## Results table: elastic constant C11, density and mean nearest-neighbour distance of crystals that contain tantalum

For 17 crystals that contain tantalum, the elastic constant C11, density and mean nearest-neighbour distance were calculated in LAMMPS at the EAM level and are listed below.

| crystal | C11 (GPa) | density (g/cm³) | mean nearest-neighbour distance (Å) |
|---|---|---|---|
| Ta3W4 (R3) | 410.5 | 18.210 | 2.75 |
| TaW7 (P-4m2) | 484.8 | 18.123 | 2.63 |
| TaW (CsCl type) | 352.4 | 18.058 | 2.79 |
| TaCo2W2 (I4/mmm) | 289.6 | 15.101 | 2.64 |
| Ta3Mo2 (R-3m) | 339.0 | 14.342 | 2.76 |
| TaCu (R-3m) | 220.7 | 14.177 | 2.70 |
| TaCu (CsCl type) | 157.0 | 13.962 | 2.66 |
| TaPd3 (I4/mmm) | 204.4 | 13.200 | 2.72 |
| Ta5Co11 (P4mm) | 289.8 | 12.718 | 2.58 |
| TaAlCuPt (F-43m) | 99.0 | 12.458 | 2.72 |
| TaAg3 (Cu3Au type) | 92.9 | 12.252 | 2.89 |
| ZrTa (R-3m) | 169.8 | 10.967 | 3.07 |
| Ti2TaCo8Mo (P3m1) | 266.2 | 8.964 | 2.51 |
| Ti2TaCu3 (P3m1) | 94.7 | 8.544 | 2.69 |
| Ta2Al5Ag (P4/mmm) | 115.2 | 7.442 | 2.76 |
| Ta2Al5Cu (P4/mmm) | 151.6 | 7.228 | 2.67 |
| TiTaAl5Co (P4/mmm) | 135.3 | 5.470 | 2.74 |

Elastic constant C11 and density tend to rise together here, with some exceptions. Compare Ta2Al5Cu with TaAg3. The elastic constant C11 of Ta2Al5Cu is higher (151.6 GPa against 92.9 GPa), yet its density (7.228 g/cm³) is lower than that of TaAg3 (12.252 g/cm³). The 4 crystals that contain tungsten have a mean elastic constant C11 of 384.3 GPa. The others average 179.7 GPa.